Elastic constant C33 and elastic constant C13 of crystals of three elements

For 10 crystals of three elements, we calculated elastic constant C33 and elastic constant C13 with MACE-MPA-0 in MACE. The results are in the table. Unlike the other columns, the mean atomic mass follows directly from the formula.

| crystal | structure | mean atomic mass (u) | C33 (GPa) | C13 (GPa) |
|---|---|---|---|---|
| Fe3W3Sn2 | P-6m2 | 119.6 | 213.5 | 85.4 |
| V3Zn8Pt | P4/mmm | 72.6 | 178.2 | 105.5 |
| Al2InAs3 | P3m1 | 65.6 | 125.2 | 39.2 |
| InCu3O2 | R-3m | 56.2 | 43.3 | 29.8 |
| LiAgO | P6_3/mmc | 43.6 | 135.4 | 60.6 |
| MgZn2S3 | P3m1 | 41.9 | 119.0 | 38.9 |
| GaCuO2 | P3m1 | 41.3 | 39.3 | 15.2 |
| KAl9Co2 | P6/mmm | 33.3 | 127.1 | 42.8 |
| Li2GeC | P6_3/mmc | 24.6 | 120.0 | -5.1 |
| TiSiO4 | R-3m | 23.3 | 214.2 | 86.8 |

Of all crystals here, V3Zn8Pt has the highest elastic constant C13 (105.5 GPa) and Li2GeC the lowest elastic constant C13 (-5.1 GPa). In most cases, the crystal with the higher elastic constant C13 also has the higher elastic constant C33. InCu3O2 is an exception. Its elastic constant C13 is higher than that of Li2GeC (29.8 GPa against -5.1 GPa), but its elastic constant C33 is lower (43.3 GPa against 120.0 GPa).